Point defects in crystals that contain phosphorus: outward shift of the neighbours and maximum shift of a host atom

The table below lists outward shift of the neighbours and maximum shift of a host atom for 18 point defects in crystals that contain phosphorus, all calculated with PBEsol in the unnamed plane-wave code.

| crystal | crystal structure | defect | mean outward shift of neighbours (Å) | max. shift of a host atom (Å) |
|---|---|---|---|---|
| Hf2AsP | P6_3/mmc | As vacancy, cell of 31 atoms | 0.04 | 0.05 |
| Co2P | I4/mmm | Co vacancy, +1.5% biaxial strain in the (001) plane, cell of 23 atoms | 0.03 | 0.05 |
| MnFeP2 | Pmn2_1 | Mn vacancy, cell of 31 atoms | -0.04 | 0.09 |
| Al2Ga2As3P | P-4m2 | Al-on-As antisite (next to 2 Al and 2 Ga), +0.5% biaxial strain in the (001) plane, cell of 32 atoms | 0.08 | 0.10 |
| Al2GaAs2P | P3m1 | As-on-Al antisite (next to 3 As and 1 P), cell of 24 atoms | 0.11 | 0.12 |
| Ca3Zn2Cu2P4 | P-3m1 | Zn-on-Ca antisite (next to 6 Cu and 6 P), cell of 33 atoms | -0.05 | 0.14 |
| In4SbAsP2 | Pmm2 | P-on-In antisite (next to 1 As, 2 P and 1 Sb), cell of 32 atoms | -0.13 | 0.21 |
| Ga2In4As3P3 | Cm | P-on-Ga antisite (next to 1 As and 3 P), cell of 36 atoms | 0.00 | 0.21 |
| Al7AsP6 | Cm | Al vacancy (site 3 of 7), cell of 41 atoms | -0.16 | 0.21 |
| Cd2AsP3 | C2 | As-on-Cd antisite, cell of 24 atoms | -0.01 | 0.23 |
| GaIn4P5 | R3m | In-on-P antisite (site 1 of 5), cell of 30 atoms | 0.17 | 0.24 |
| PH4F | P6_3mc | H vacancy (next to 1 P), cell of 35 atoms | -0.07 | 0.29 |
| Al2In5P5N2 | Imm2 | P vacancy (site 5 of 5), cell of 27 atoms | -0.29 | 0.33 |
| Al6Sb3As2P | Pm | Al vacancy (site 5 of 6), cell of 47 atoms | -0.37 | 0.59 |
| Al6Sb3AsP2 | Pmm2 | Sb vacancy (site 3 of 3), cell of 47 atoms | -0.32 | 0.69 |
| AlGaSbP | R3m | Ga vacancy, −2.25% biaxial strain in the (0001) plane, cell of 27 atoms | -0.26 | 0.73 |
| Al2InP3 | P3m1 | P vacancy (next to 3 Al and 1 In), −2.4% biaxial strain in the (0001) plane, cell of 23 atoms | -0.20 | 0.83 |
| TaGaCd2P4 | Pmm2 | Cd vacancy, cell of 31 atoms | -0.31 | 1.19 |

The outward shift of the neighbours and the maximum shift of a host atom mostly move in opposite directions in this table. Compared with the Mn vacancy in MnFeP2, the In-on-P antisite in GaIn4P5 has a larger outward shift of the neighbours, 0.17 Å against -0.04 Å. Even so, its maximum shift of a host atom of 0.24 Å is larger than that of the Mn vacancy in MnFeP2, 0.09 Å.